**Calculated gap between filled and empty levels, maximum shift of a host atom and outward shift of the neighbours of point defects in crystals that contain tin**

Calculated values of gap between filled and empty levels, maximum shift of a host atom and outward shift of the neighbours for 6 point defects in crystals that contain tin are collected in the table. The calculations used PBE+D3(BJ) in CP2K 2026.2.

```
crystal   crystal structure                                                                defect  gap between filled and empty levels (eV)  max. shift of a host atom (Å)  mean outward shift of neighbours (Å)
Sn4Se3S5                 Cm                      S-on-Se antisite (site 2 of 2), cell of 24 atoms                                     0.537                          0.026                                 −0.01
Sn3SeS5                P3m1                             S vacancy (site 1 of 5), cell of 35 atoms                                     0.523                          0.746                                  0.01
GeSn2Se6               C2/m                  Se vacancy (next to 1 Ge and 2 Sn), cell of 26 atoms                                     0.000                          0.327                                  0.22
SnSeS                    C2                      Se-on-S antisite (site 1 of 2), cell of 24 atoms                                     0.341                          0.024                                  0.01
RbKSn2O3               R-3m  Rb vacancy, +1% biaxial strain in the (0001) plane, cell of 27 atoms                                     0.000                          0.149                                  0.15
Si3SnC4               P-43m                                    Si-on-C antisite, cell of 32 atoms                                     0.892                          0.264                                  0.25
```

The gap between filled and empty levels does not follow the outward shift of the neighbours in any clear way across these crystals.